# Volume per atom, Debye temperature, minimum optical phonon frequency and maximum zone-centre phonon frequency without LO shift of crystals of space group Amm2

For 11 crystals of space group Amm2, the volume per atom, Debye temperature, minimum optical phonon frequency and maximum zone-centre phonon frequency without LO shift were calculated with SevenNet-l3i5, using SevenNet, and the results are collected in the following table.

```
crystal      volume per atom (Å³)  elastic Debye temperature (K)  min. optical phonon at Γ (cm⁻¹)  max. phonon at Γ, no LO shift (cm⁻¹)
Cu4Au3PdSn4                18.407                            167                            27.00                                187.69
Sr4InAuN2                  25.416                            208                            31.86                                341.78
Ti2NiPd3Ge3                15.429                            277                            44.35                                255.06
ScTaPb2O6                  14.222                            302                            41.50                                709.17
Co2NiPt                    12.166                            314                            45.30                                259.89
V3Mn3Sn2                   14.562                            319                            80.63                                297.06
ZrTa3Si8                   15.478                            373                            83.08                                384.47
TiNbAl4                    16.123                            414                           158.56                                343.29
KSn2BiO6                   14.141                            428                            49.64                                709.29
K2TaBiO6                   14.401                            432                            76.84                                714.43
Fe2CoNi3B6                  8.089                            567                           113.15                                672.77
```

In general, a higher minimum optical phonon frequency goes together with a higher Debye temperature. Compare V3Mn3Sn2 with KSn2BiO6. The minimum optical phonon frequency is higher for V3Mn3Sn2 (80.63 cm⁻¹, against 49.64 cm⁻¹), while the Debye temperature of V3Mn3Sn2 is lower (319 K, against 428 K). Of the crystals listed, TiNbAl4 has the highest minimum optical phonon frequency, 158.56 cm⁻¹, and Cu4Au3PdSn4 the lowest, 27.00 cm⁻¹.